**Formation energy, density, volume per atom and density of states near the Fermi level of crystals of space group P-4m2**

PBEsol calculations in VASP supplied the formation energy, density, volume per atom and density of states near the Fermi level of the 13 crystals of space group P-4m2 in the following table.

```
crystal      formation energy (eV/atom)  density (g/cm³)  volume per atom (Å³)  DOS within 0.2 eV of the Fermi level (states/eV per atom)
Co3Ni3CuPt                         0.01           11.390                  11.1                                                      1.161
La2MnFeSi2                        −0.56            6.333                  19.4                                                      1.050
La3Mn3Al2C2                        0.20            5.743                  19.1                                                      0.805
NiAgO2                            −0.50            7.135                  11.6                                                      0.674
La3Zr3In2C2                       −0.33            6.975                  22.5                                                      0.534
Ta2AgSb3                           0.00           11.352                  20.4                                                      0.504
La2CuPdSb4                        −0.84            7.952                  24.4                                                      0.438
LuMgZn3In3                        −0.16            7.853                  19.6                                                      0.382
NaVCuN2                           −0.36            4.155                  13.2                                                      0.381
AlSb3P4                            0.21            4.235                  25.3                                                      0.344
La2ZnNiSb4                        −0.75            7.664                  24.1                                                      0.326
Y2CuAuSb4                         −0.68            8.473                  22.7                                                      0.299
Cs2AgBiSb2                        −0.26            6.022                  38.0                                                      0.197
```

No crystal in the table exceeds Co3Ni3CuPt in density of states near the Fermi level (1.161 states/eV per atom), and none falls below Cs2AgBiSb2 (0.197 states/eV per atom). On the whole, the density of states near the Fermi level is lower where the volume per atom is larger.

An exception is La3Zr3In2C2: its volume per atom is larger than that of NaVCuN2 (22.5 Å³ against 13.2 Å³), yet its density of states near the Fermi level is higher (0.534 states/eV per atom against 0.381 states/eV per atom). Averaged over the 6 crystals that contain antimony, the density of states near the Fermi level is 0.351 states/eV per atom, against 0.712 states/eV per atom for the others.